Point defects in crystals that contain aluminium: change in volume per atom, distance to the site's neighbours and density of states near the Fermi level

This table lists the change in volume per atom, distance to the site's neighbours and density of states near the Fermi level of 20 point defects in crystals that contain aluminium. The values were calculated with PBEsol in VASP.

```json
[
  {"crystal": "Ti3AlC", "crystal structure": "Pm-3m", "defect": "Ge-doped, cell of 40 atoms", "change in volume (%)": -0.3, "mean distance to neighbours (Å)": 2.90, "DOS within 0.4 eV of the Fermi level (states/eV per atom)": 0.7},
  {"crystal": "Ti3AlCu6", "crystal structure": "Amm2", "defect": "16.7% Co", "change in volume (%)": -2.1, "mean distance to neighbours (Å)": 2.75, "DOS within 0.4 eV of the Fermi level (states/eV per atom)": 0.7},
  {"crystal": "AlFe2O4", "crystal structure": "spinel", "defect": "Ti-doped, cell of 28 atoms", "change in volume (%)": 1.2, "mean distance to neighbours (Å)": 1.84, "DOS within 0.4 eV of the Fermi level (states/eV per atom)": 0.4},
  {"crystal": "Li6AlCu", "crystal structure": "P-6m2", "defect": "8.33% Ag", "change in volume (%)": -2.9, "mean distance to neighbours (Å)": 2.79, "DOS within 0.4 eV of the Fermi level (states/eV per atom)": 0.4},
  {"crystal": "AlNiCu2", "crystal structure": "P2/m", "defect": "6.25% Au, +3.6% biaxial strain in the (010) plane", "change in volume (%)": 0.9, "mean distance to neighbours (Å)": 2.65, "DOS within 0.4 eV of the Fermi level (states/eV per atom)": 0.5},
  {"crystal": "Al4CoNi3", "crystal structure": "Pmmm", "defect": "8.33% Ag", "change in volume (%)": 2.1, "mean distance to neighbours (Å)": 2.58, "DOS within 0.4 eV of the Fermi level (states/eV per atom)": 0.5},
  {"crystal": "AlCo", "crystal structure": "P2_13", "defect": "25% Si", "change in volume (%)": -2.8, "mean distance to neighbours (Å)": 2.58, "DOS within 0.4 eV of the Fermi level (states/eV per atom)": 0.9},
  {"crystal": "Ti3Al5", "crystal structure": "Pmmm", "defect": "Sn-doped, cell of 32 atoms", "change in volume (%)": 1.0, "mean distance to neighbours (Å)": 2.87, "DOS within 0.4 eV of the Fermi level (states/eV per atom)": 0.6},
  {"crystal": "Al2CuS2O2", "crystal structure": "Imma", "defect": "As-doped, cell of 28 atoms", "change in volume (%)": 1.1, "mean distance to neighbours (Å)": 2.44, "DOS within 0.4 eV of the Fermi level (states/eV per atom)": 0.3},
  {"crystal": "NaAlSi", "crystal structure": "P4/nmm", "defect": "12.5% Mg", "change in volume (%)": -1.8, "mean distance to neighbours (Å)": 3.25, "DOS within 0.4 eV of the Fermi level (states/eV per atom)": 0.2},
  {"crystal": "Cr2AlC", "crystal structure": "P6_3/mmc", "defect": "25% V", "change in volume (%)": 2.1, "mean distance to neighbours (Å)": 1.99, "DOS within 0.4 eV of the Fermi level (states/eV per atom)": 0.8},
  {"crystal": "Al5Ag", "crystal structure": "C2/m", "defect": "Sn-doped, cell of 36 atoms", "change in volume (%)": 1.7, "mean distance to neighbours (Å)": 2.94, "DOS within 0.4 eV of the Fermi level (states/eV per atom)": 0.4},
  {"crystal": "Al3Cu2Ru", "crystal structure": "Pmma", "defect": "Pb-doped, cell of 24 atoms", "change in volume (%)": 3.6, "mean distance to neighbours (Å)": 2.84, "DOS within 0.4 eV of the Fermi level (states/eV per atom)": 0.3},
  {"crystal": "Al4NiCu", "crystal structure": "P3m1", "defect": "Hg-doped, cell of 24 atoms", "change in volume (%)": 1.8, "mean distance to neighbours (Å)": 2.69, "DOS within 0.4 eV of the Fermi level (states/eV per atom)": 0.4},
  {"crystal": "Ti3Nb3Al2C4", "crystal structure": "P-3m1", "defect": "25% In", "change in volume (%)": 1.3, "mean distance to neighbours (Å)": 3.05, "DOS within 0.4 eV of the Fermi level (states/eV per atom)": 0.3},
  {"crystal": "TiAl2", "crystal structure": "I4_1/amd", "defect": "Nb-doped, cell of 24 atoms", "change in volume (%)": 0.2, "mean distance to neighbours (Å)": 2.83, "DOS within 0.4 eV of the Fermi level (states/eV per atom)": 0.5},
  {"crystal": "SrAl2", "crystal structure": "cubic Laves", "defect": "25% Ba", "change in volume (%)": 1.6, "mean distance to neighbours (Å)": 3.47, "DOS within 0.4 eV of the Fermi level (states/eV per atom)": 0.5},
  {"crystal": "Al7Ga", "crystal structure": "Cmmm", "defect": "Sn-doped, cell of 32 atoms", "change in volume (%)": 1.9, "mean distance to neighbours (Å)": 2.95, "DOS within 0.4 eV of the Fermi level (states/eV per atom)": 0.4},
  {"crystal": "Al3Co2", "crystal structure": "C2/m", "defect": "8.33% Fe", "change in volume (%)": 0.0, "mean distance to neighbours (Å)": 2.58, "DOS within 0.4 eV of the Fermi level (states/eV per atom)": 0.6},
  {"crystal": "AlInSbP", "crystal structure": "R3m", "defect": "14.3% Ge", "change in volume (%)": -2.1, "mean distance to neighbours (Å)": 2.53, "DOS within 0.4 eV of the Fermi level (states/eV per atom)": 0.1}
]
```

I could not find a clear trend between the density of states near the Fermi level and the distance to the site's neighbours in this table. The distance to the site's neighbours ranges from 1.84 Å for Ti-doped AlFe2O4 to 3.47 Å for SrAl2 with 25% Ba.